Calculated basal-plane Drude plasma energy, minimum optical phonon frequency, c-axis product of resistivity and mean free path and density of states near the Fermi level of crystals of two elements

The table lists the basal-plane Drude plasma energy, minimum optical phonon frequency, c-axis product of resistivity and mean free path and density of states near the Fermi level of 6 crystals of two elements. All values were calculated with r2SCAN in the unnamed plane-wave code.

```
crystal  structure  basal-plane Drude plasma energy (eV)  min. optical phonon at Γ (cm⁻¹)  c-axis product of resistivity and mean free path (×10⁻¹⁶ Ω m²)  DOS within 0.2 eV of the Fermi level (states/eV per atom)
Ta3Nb       P4/mmm                                 8.605                             97.8                                                           4.188                                                       1.35
TaNb        P4/nmm                                 8.261                            103.2                                                           4.509                                                       1.31
PtRu5          R32                                 5.519                            132.8                                                           5.706                                                       0.82
Al2Cu       I4/mcm                                 8.426                            148.1                                                           6.980                                                       0.32
In2Cu       I4/mcm                                 8.975                             68.7                                                           7.910                                                       0.35
LiPd       WC type                                 7.269                            190.5                                                          34.856                                                       0.28
```

Crystals with a higher density of states near the Fermi level mostly have a smaller c-axis product of resistivity and mean free path. The tendency has exceptions. In2Cu and Al2Cu do not fit the tendency. The density of states near the Fermi level is 0.35 states/eV per atom for In2Cu and 0.32 states/eV per atom for Al2Cu. The c-axis product of resistivity and mean free path is 7.910 ×10⁻¹⁶ Ω m² for In2Cu and 6.980 ×10⁻¹⁶ Ω m² for Al2Cu, so the c-axis product of resistivity and mean free path of In2Cu is larger. The density of states near the Fermi level is highest for Ta3Nb, with 1.35 states/eV per atom. It is lowest for LiPd, with 0.28 states/eV per atom.